Here I collect 10 crystals that contain tellurium and give their mean nearest-neighbour distance and density, each calculated with PBEsol using VASP.

```
crystal             mean nearest-neighbour distance (Å)  density (g/cm³)
Sn2Pb3Te3SeS (C2)                                  3.02             7.49
KNaLi2Te2 (Pmma)                                   2.98             3.40
HgTe (zinc blende)                                 2.82             7.87
ZnHg2PbTe4 (R3m)                                   2.79             6.96
Li3BiTe3 (R3c)                                     2.76             5.33
Ta3Te2Se (P-6m2)                                   2.74            12.70
PdPtTe2Se2 (P2)                                    2.58             9.00
Cd4TeSeS2 (R3m)                                    2.58             5.37
ZnCoTe2 (P-4m2)                                    2.52             6.19
Li3TaTe2Se2 (Cc)                                   2.52             3.99
```

Compare Li3BiTe3 with Ta3Te2Se. With 2.76 Å and 2.74 Å, the two are almost alike in mean nearest-neighbour distance, yet the density is 5.33 g/cm³ for Li3BiTe3 and 12.70 g/cm³ for Ta3Te2Se. In this table I see no clear relation between the mean nearest-neighbour distance and the density.